Surface energy, ionisation energy and mean nearest-neighbour distance for a set of films that contain oxygen

The table below lists the surface energy, ionisation energy and mean nearest-neighbour distance of 11 films that contain oxygen, all calculated with PBE in CP2K.

| crystal | crystal structure | film | surface energy (J/m²) | ionisation energy (eV) | mean nearest-neighbour distance (Å) |
|---|---|---|---|---|---|
| Al2O3(0001) | R-3c | 8.7 Å | 1.6 | 6.660 | 1.8056 |
| Rh2O3(0001) | R-3c | 9.4 Å | 1.2 | 4.989 | 1.9987 |
| ZnO(110) | zinc blende | 6.5 Å | 0.9 | 6.042 | 1.9306 |
| LaCuO2(11-20) | R-3m | 9.5 Å | 0.7 | 3.539 | 1.9581 |
| La2O3(0001) | P-3m1 | 6.0 Å | 0.7 | 5.578 | 2.4435 |
| Ta2O5(010) | Pmmn | 13.0 Å | 0.7 | 5.514 | 1.8997 |
| SrO(001) | rock salt | 15.6 Å | 0.5 | 3.547 | 2.5599 |
| GeO2(0001) | P3_221 | 11.4 Å | 0.5 | 8.318 | 1.7592 |
| HfTiO4(010) | P2_1/m | 3.6 Å | 0.5 | 8.009 | 1.8707 |
| TiO2(110) | P4_2/mnm | 13.0 Å | 0.4 | 7.457 | 1.8776 |
| PbCO3(001) | Pnma | 12.8 Å | 0.3 | 5.817 | 1.5511 |

The ionisation energy ranges from 3.539 eV for LaCuO2(11-20) to 8.318 eV for GeO2(0001). In most cases, a crystal with a higher ionisation energy than another has a smaller mean nearest-neighbour distance. Among the departures from this tendency is HfTiO4(010). Its ionisation energy of 8.009 eV exceeds the 5.817 eV of PbCO3(001), whereas its mean nearest-neighbour distance (1.8707 Å) is larger than the 1.5511 Å found for PbCO3(001).